Using SCAN in VASP, we calculated the lattice parameter c and density of 12 crystals of the NiAs type, which the table below summarizes.

| crystal | c (Å) | density (g/cm³) |
|---|---|---|
| SiC | 4.7025 | 4.0 |
| AlN | 4.8294 | 4.1 |
| VS | 6.0762 | 5.2 |
| NbS | 6.6681 | 6.6 |
| CdSe | 6.6214 | 6.8 |
| NiAs | 4.9628 | 8.1 |
| InBi | 7.6961 | 8.8 |
| MoN | 5.5334 | 9.1 |
| PdTe | 5.6568 | 9.2 |
| PdSn | 5.5160 | 9.4 |
| RhSn | 5.7006 | 9.7 |
| PtSb | 5.4224 | 12.9 |

Ordering the crystals by lattice parameter c does not produce a recognizable trend in the density. Of the crystals in the table, PtSb has the highest density (12.9 g/cm³) and SiC the lowest density (4.0 g/cm³).